Calculated mean nearest-neighbour distance and minimum direct gap for 13 crystals of space group P3m1 (AM05, SIESTA).

```
crystal,mean nearest-neighbour distance (Å),minimum direct gap (eV)
GaAlN2,1.92,2.80
Al5InAs6,2.48,1.14
Si3PbC4,1.93,1.38
B3SbP2,2.00,1.57
LaLuO3,2.27,4.33
ScInN2,2.11,1.55
Si3GeO8,1.63,4.60
MgZnSe2,2.49,1.73
La5AlO9,2.31,2.70
ZrSi3O8,1.65,5.09
TiSi3O8,1.64,4.40
Cd2SeS,2.57,0.87
Zn4SeS3,2.35,1.75
```

Cd2SeS has the largest mean nearest-neighbour distance, at 2.57 Å. Si3GeO8 has the smallest, at 1.63 Å. The mean nearest-neighbour distance broadly runs against the minimum direct gap: a larger minimum direct gap usually comes with a smaller mean nearest-neighbour distance. Compare La5AlO9 with Si3PbC4: La5AlO9 has the larger minimum direct gap (2.70 eV against 1.38 eV) but the larger mean nearest-neighbour distance (2.31 Å against 1.93 Å). Although LaLuO3 and TiSi3O8 are close in minimum direct gap, at 4.33 eV and 4.40 eV, their mean nearest-neighbour distances of 2.27 Å and 1.64 Å are well apart.